### Table of transverse speed of sound and Fermi velocity for crystals of space group P4/mmm

For 11 crystals of space group P4/mmm, the transverse speed of sound and Fermi velocity were calculated with PBE using VASP, and the results are collected below.

```
crystal  transverse speed of sound (km/s)  mean Fermi velocity (×10⁵ m/s)
Y2ZnPt                              2.108                            4.56
TaCrC2                              4.216                            3.39
PdRu                                3.060                            3.72
HfGeN2                              2.907                            7.00
CaLiMg2                             3.329                            5.43
IrRu                                3.618                            6.66
NbVC2                               5.487                            4.98
CoAu                                1.901                            2.96
TaNbB2                              4.008                            5.37
TaNbGe2                             2.458                            4.94
NaInS                               1.995                            6.02
```

Within these crystals, the transverse speed of sound gives little guide to the Fermi velocity. The transverse speed of sound is highest for NbVC2, at 5.487 km/s, and lowest for CoAu, at 1.901 km/s.